Below: mean nearest-neighbour distance and lattice parameter c for 13 crystals of space group Amm2 that contain germanium, as calculated with AM05 in VASP. Unlike the other columns, the mean atomic mass followed directly from the formula.

\begin{tabular}{lrrr}
\hline
crystal & mean nearest-neighbour distance (Å) & mean atomic mass (u) & c (Å) \\
\hline
Mn2NiPd3Ge3 & 2.519 & 78 & 6.9816 \\
MnNi2Pd3Ge3 & 2.464 & 79 & 7.1193 \\
V2Si3Ge & 2.552 & 43 & 7.8546 \\
W2Si3Ge & 2.602 & 87 & 7.8935 \\
Mo2Si3Ge & 2.596 & 58 & 7.9039 \\
V2Mo2Si5Ge3 & 2.575 & 54 & 7.9153 \\
WSiGe & 2.614 & 95 & 7.9844 \\
Ti2Mo2Si5Ge3 & 2.621 & 54 & 8.0587 \\
Ta2Mo2Si5Ge3 & 2.647 & 76 & 8.0989 \\
Nb2Mo2Si5Ge3 & 2.647 & 61 & 8.1132 \\
Ta2Si3Ge & 2.678 & 86 & 8.2233 \\
LiNi3Cu3Ge & 2.475 & 56 & 8.7707 \\
ZnCdCu4Ge2Se8 & 2.410 & 76 & 11.1106 \\
\hline
\end{tabular}

The mean nearest-neighbour distance was largest for Ta2Si3Ge (2.678 Å) and smallest for ZnCdCu4Ge2Se8 (2.410 Å). No clear relation between the mean nearest-neighbour distance and the lattice parameter c was seen in this table.